Listed below are 14 point defects in crystals that contain bismuth with their outward shift of the neighbours, maximum gap near the Fermi level and maximum shift of a host atom, as obtained from PBEsol calculations in VASP.

| crystal | crystal structure | defect | mean outward shift of neighbours (Å) | max. gap near the Fermi level (eV) | max. shift of a host atom (Å) |
|---|---|---|---|---|---|
| BiSb3Te4Se2 | – | Sb-on-Se antisite (next to 1 Bi and 5 Sb), sheet, cell of 20 atoms | 0.0 | 0.3 | 0.126 |
| BiSb3Te5Se | – | Sb vacancy (site 3 of 3), sheet, cell of 19 atoms | -0.5 | 0.4 | 2.392 |
| BiSb3Te3Se3 | – | Se vacancy (next to 1 Bi and 5 Sb), sheet, cell of 19 atoms | -0.1 | 0.4 | 0.273 |
| BiSb3Te2Se4 | – | Se vacancy (site 2 of 4), sheet, cell of 19 atoms | 0.0 | 0.5 | 0.113 |
| Bi2SeO2 | I4/mmm | O vacancy, cell of 24 atoms | 0.0 | 0.6 | 0.037 |
| GeBiSbTe4 | – | Te vacancy (next to 3 Ge), sheet, cell of 27 atoms | 0.2 | 0.6 | 0.197 |
| BiSbSe3 | – | Bi vacancy, sheet, cell of 34 atoms | 0.0 | 0.7 | 0.137 |
| InBiSe3 | – | In vacancy, sheet, cell of 19 atoms | 0.2 | 0.8 | 0.875 |
| AgBiS2 | R-3m | Bi vacancy, cell of 27 atoms | 0.2 | 0.8 | 0.292 |
| NaSn2BiO6 | R3 | Sn vacancy (site 1 of 2), cell of 29 atoms | 0.3 | 0.8 | 0.537 |
| SrBi2O6 | P-31m | Sr-on-Bi antisite, cell of 27 atoms | 0.2 | 1.2 | 0.253 |
| TiPbBi2O6 | R3 | Bi vacancy (site 2 of 2), cell of 29 atoms | 0.3 | 1.2 | 0.461 |
| Al4Bi2O9 | Pbam | O vacancy (site 3 of 4), cell of 29 atoms | 0.0 | 1.5 | 0.420 |
| BiVO4 | I4_1/a | O vacancy, cell of 23 atoms | 0.8 | 1.8 | 0.848 |

At the upper end of the range of maximum gap near the Fermi level lies the O vacancy in BiVO4 with 1.8 eV. At the lower end lies the Sb-on-Se antisite in BiSb3Te4Se2 with 0.3 eV. The outward shift of the neighbours and the maximum gap near the Fermi level largely increase together: the larger the maximum gap near the Fermi level, the larger the outward shift of the neighbours in most cases. Against this tendency, the outward shift of the neighbours of the O vacancy in Al4Bi2O9 (0.0 Å) is smaller than that of the Te vacancy in GeBiSbTe4 (0.2 Å), even though the maximum gap near the Fermi level of the O vacancy in Al4Bi2O9 (1.5 eV) is larger than that of the Te vacancy in GeBiSbTe4 (0.6 eV). A further exception is found for the Sr-on-Bi antisite in SrBi2O6 and the Sn vacancy in NaSn2BiO6: the maximum gap near the Fermi level of the Sr-on-Bi antisite in SrBi2O6 is larger (1.2 eV against 0.8 eV), yet its outward shift of the neighbours is smaller (0.2 Å against 0.3 Å). Averaged over the 6 crystals that contain oxygen, the maximum gap near the Fermi level is 1.2 eV. For the other crystals the average is 0.6 eV.